Computed elastic constant C44 and Drude plasma energy across elemental crystals

Calculations with PBEsol, carried out in SIESTA 5.4.2, give the elastic constant C44 and Drude plasma energy of the 8 elemental crystals listed below.

```
crystal  structure  C44 (GPa)  Drude plasma energy (eV)
Hf             hcp       51.7                      4.29
Li             hcp        5.7                      6.59
Li             fcc       13.5                      6.70
Hf             fcc       69.4                      6.70
Cr             bcc      122.0                      7.31
Ru             hcp      203.3                      8.91
Nb             bcc       20.4                      9.40
Sn             bcc       16.9                     11.55
```

The elastic constant C44 spans from 5.7 GPa for Li (hcp) up to 203.3 GPa for Ru. No clear relation between elastic constant C44 and Drude plasma energy appears in this table.